Crystals of space group P-6c2, calculated lattice parameter a and band gap on the k-point mesh

The table lists lattice parameter a and band gap on the k-point mesh for 6 crystals of space group P-6c2, calculated with PBE+U in VASP. A gap below 0.1 eV counts as zero.

| crystal | a (Å) | gap on the k-point mesh (eV) |
|---|---|---|
| CsZn3FeF9 | 7.561 | 1.95 |
| RbZn3FeF9 | 7.372 | 1.94 |
| KZn3FeF9 | 7.187 | 1.95 |
| BaMn3SnO9 | 7.137 | 0.34 |
| BaCrSi3O9 | 6.679 | 1.09 |
| NaZn3FeF9 | 6.211 | 1.61 |

Lattice parameter a ranges from 6.211 Å for NaZn3FeF9 to 7.561 Å for CsZn3FeF9. A larger lattice parameter a is mostly found in crystals whose band gap on the k-point mesh is larger.

NaZn3FeF9 does not fit this trend. Its band gap on the k-point mesh is larger than that of BaMn3SnO9 (1.61 eV against 0.34 eV), yet its lattice parameter a is smaller (6.211 Å against 7.137 Å). NaZn3FeF9 6.211 Å, KZn3FeF9 7.187 Å, RbZn3FeF9 7.372 Å, CsZn3FeF9 7.561 Å: only one element changes, down the group, and the lattice parameter a grows with each step.